**Calculated change in volume per atom, maximum atomic spin moment, distance to the site's neighbours and maximum gap near the Fermi level for point defects in crystals that contain oxygen**

This table holds calculated change in volume per atom, maximum atomic spin moment, distance to the site's neighbours and maximum gap near the Fermi level for 11 point defects in crystals that contain oxygen. The calculations used PBE and were run in VASP 6.6.1.

| crystal | crystal structure | defect | change in volume (%) | max. spin moment of an atom (μB) | mean distance to neighbours (Å) | max. gap near the Fermi level (eV) |
|---|---|---|---|---|---|---|
| LaClO | P4/nmm | As-doped, cell of 24 atoms | 7.250 | 0.32 | 2.74 | 2.0 |
| ZrO2 | Ccce | 25% N, −3.6% biaxial strain in the (110) plane | 2.553 | 0.43 | 2.44 | 2.1 |
| ZrHfO4 | P-4m2 | La-doped, cell of 24 atoms | 5.396 | 0.09 | 2.41 | 4.0 |
| LiScBi2O7 | C2 | 4.76% N | 0.663 | 0.67 | 2.21 | 0.5 |
| TiO2 | Pbcn | F-doped, cell of 24 atoms | 1.252 | 0.28 | 2.14 | 2.5 |
| AlIn3O6 | R3 | Mo-doped, cell of 40 atoms | -0.195 | 2.25 | 2.12 | 1.7 |
| MgAl2O4 | Imma | Zn-doped, cell of 28 atoms | 1.983 | 0.13 | 2.08 | 3.9 |
| Si3Ge2O10 | C2 | In-doped, cell of 30 atoms | 3.369 | 0.17 | 2.05 | 4.0 |
| NaNbO3 | R3c | 16.7% N | 1.918 | 0.50 | 2.03 | 1.0 |
| NaMnO2 | C2/m | Ti-doped, cell of 32 atoms | -0.777 | 3.71 | 1.98 | 1.2 |
| ScAlO3 | Cm | 16.7% Ti | -1.104 | 0.62 | 1.89 | 2.9 |

Crystals with a larger distance to the site's neighbours mostly have a larger change in volume per atom as well. LiScBi2O7 with 4.76% N does not follow this: its distance to the site's neighbours is larger than that of In-doped Si3Ge2O10 (2.21 Å against 2.05 Å), yet its change in volume per atom is smaller (0.663 % against 3.369 %). The distance to the site's neighbours is largest for As-doped LaClO (2.74 Å) and smallest for ScAlO3 with 16.7% Ti (1.89 Å). Crystals that contain aluminium (3 of them) average 2.03 Å in distance to the site's neighbours, while the others average 2.25 Å.